**Crystals of four elements: calculated minimum direct gaps**

For 10 crystals of four elements I calculated the minimum direct gaps with HSE06, using VASP 6.6.1. The results are in the table. Before these runs, the structures had already been relaxed with PBE. Unlike the other columns, the mean atomic mass came from the formula alone. Some of these crystals exist only on paper, and calculations like these did not tell whether all of them can be made.

\begin{tabular}{lrrr}
\hline
crystal & structure & minimum direct gap (eV) & mean atomic mass (u) \\
\hline
RbTlSn2I6 & P4/mmm & 0.953 & 129 \\
AlInBN3 & P3m1 & 1.965 & 32 \\
LuGaIn2O6 & P-6m2 & 3.075 & 57 \\
La2YScO6 & P-3m1 & 3.549 & 51 \\
ScAlAg2O4 & P-3m1 & 3.796 & 44 \\
BaCaTi2O6 & Pmm2 & 4.188 & 37 \\
SrTi2PbO6 & Pmm2 & 4.244 & 49 \\
ZrTiPb2O6 & R3m & 4.281 & 65 \\
Sc3Ga3WO12 & R3 & 4.672 & 38 \\
La2LuAlO6 & R-3 & 6.416 & 58 \\
\hline
\end{tabular}

I could not see any clear link between the minimum direct gap and the mean atomic mass in these results. La2LuAlO6 had the largest minimum direct gap in the table (6.416 eV), and RbTlSn2I6 had the smallest minimum direct gap (0.953 eV).